The values in the table below are the mean nearest-neighbour distance, ionisation energy and electron affinity of 8 films with (110) faces that contain sulfur, calculated with LDA using VASP 6.6.1.

```
crystal       crystal structure    film  mean nearest-neighbour distance (Å)  ionisation energy (eV)  electron affinity (eV)
ZrSnS4(110)                Imma   5.1 Å                                2.423                   6.164                    5.28
SnSeS(110)               I4_1md   7.9 Å                                2.550                   5.949                    5.32
Mg3ZnS4(110)             P4/mmm  10.2 Å                                2.472                   5.466                    4.06
Cd2SeS(110)              P4/mmm   5.5 Å                                2.636                   5.434                    4.88
IrSbS(110)               Pmn2_1  12.1 Å                                2.397                   5.137                    4.83
Na2S(110)          antifluorite  15.8 Å                                2.729                   4.838                    2.61
Pb5SeS4(110)             I4/mmm   5.9 Å                                2.695                   4.477                    3.27
BaS(110)              rock salt  13.3 Å                                3.041                   4.028                    2.41
```

The largest mean nearest-neighbour distance belongs to BaS(110) and the smallest mean nearest-neighbour distance belongs to IrSbS(110), with values of 3.041 Å and 2.397 Å. The ionisation energy and the mean nearest-neighbour distance broadly run against each other here, so that a higher ionisation energy usually comes with a smaller mean nearest-neighbour distance. Not every pair fits, though. SnSeS(110) has an ionisation energy of 5.949 eV and IrSbS(110) one of 5.137 eV, so SnSeS(110) is the one with the higher ionisation energy, and still its mean nearest-neighbour distance of 2.550 Å is larger than the 2.397 Å of IrSbS(110).